Calculated values of mean nearest-neighbour distance, density and formation energy follow for 16 crystals that contain indium. Method: r2SCAN. Program: GPAW. The mean atomic mass comes from the formula, not from the calculations.

| crystal | mean nearest-neighbour distance (Å) | mean atomic mass (u) | density (g/cm³) | formation energy (eV/atom) |
|---|---|---|---|---|
| AlInAs2 (R3m) | 2.50 | 72.9 | 4.7 | −0.4924 |
| Y3InN4 (C2/c) | 2.39 | 54.7 | 6.4 | −1.4597 |
| InTlS2 (I222) | 2.71 | 95.8 | 6.1 | −0.4698 |
| GaInSe2 (I4/mcm) | 2.62 | 85.6 | 5.5 | −0.5883 |
| Ga5InSbAs5 (P3m1) | 2.49 | 80.0 | 5.4 | −0.3676 |
| Sc3InC (Pm-3m) | 2.46 | 52.3 | 4.6 | −0.8634 |
| InCd2AgSe4 (I-42m) | 2.62 | 95.4 | 5.6 | −0.6434 |
| InCuO (P4_322) | 2.00 | 64.8 | 6.0 | −0.4901 |
| In4Au (Ccce) | 2.85 | 131.2 | 8.8 | −0.1726 |
| InCu2 (P-3m1) | 2.59 | 80.6 | 8.6 | 0.2244 |
| In4CoCu7 (P-3m1) | 2.62 | 80.3 | 9.2 | 0.0805 |
| InAuSb2 (P3m1) | 2.72 | 138.8 | 7.3 | 0.0186 |
| AlIn7As8 (Pmm2) | 2.59 | 89.4 | 5.4 | −0.4197 |
| GaInTe2 (I222) | 2.88 | 109.9 | 5.9 | −0.3084 |
| In2CdGeBi4 (I-42m) | 2.82 | 156.3 | 7.1 | 0.0226 |
| InAg2 (P6_3/mmc) | 2.80 | 110.2 | 9.6 | −0.0184 |

On the whole, the formation energy is higher where the density is higher. Y3InN4 and Ga5InSbAs5 are an exception. The density of Y3InN4, 6.4 g/cm³, exceeds that of Ga5InSbAs5, 5.4 g/cm³, yet the formation energy of Y3InN4 is lower: −1.4597 eV/atom against −0.3676 eV/atom.